We calculated the elastic constant C12 and longitudinal speed of sound of 7 crystals of space group I-43d. The method was MACE-MPA-0, and the program was MACE.

| crystal | C12 (GPa) | longitudinal speed of sound (km/s) |
|---|---|---|
| Si3N4 | 197.4 | 11.6 |
| Ge3N4 | 144.0 | 7.4 |
| Sn3N4 | 99.0 | 5.1 |
| In4Si3O12 | 46.3 | 4.9 |
| La3Pd3As4 | 58.2 | 3.5 |
| La3Au3As4 | 54.1 | 3.4 |
| La4Sn3 | 15.0 | 3.3 |

The longitudinal speed of sound ranges from 3.3 km/s for La4Sn3 to 11.6 km/s for Si3N4. Crystals with a higher elastic constant C12 mostly have a higher longitudinal speed of sound as well. There are exceptions. Among the departures from this tendency is La3Pd3As4. Its elastic constant C12 of 58.2 GPa exceeds the 46.3 GPa of In4Si3O12, whereas its longitudinal speed of sound (3.5 km/s) is lower than the 4.9 km/s found for In4Si3O12. In the series Si3N4 11.6 km/s, Ge3N4 7.4 km/s, Sn3N4 5.1 km/s, one element moves down its group. The longitudinal speed of sound falls at each step. The longitudinal speed of sound averages 8.0 km/s over the 3 crystals that contain nitrogen. Over the other crystals it averages 3.8 km/s.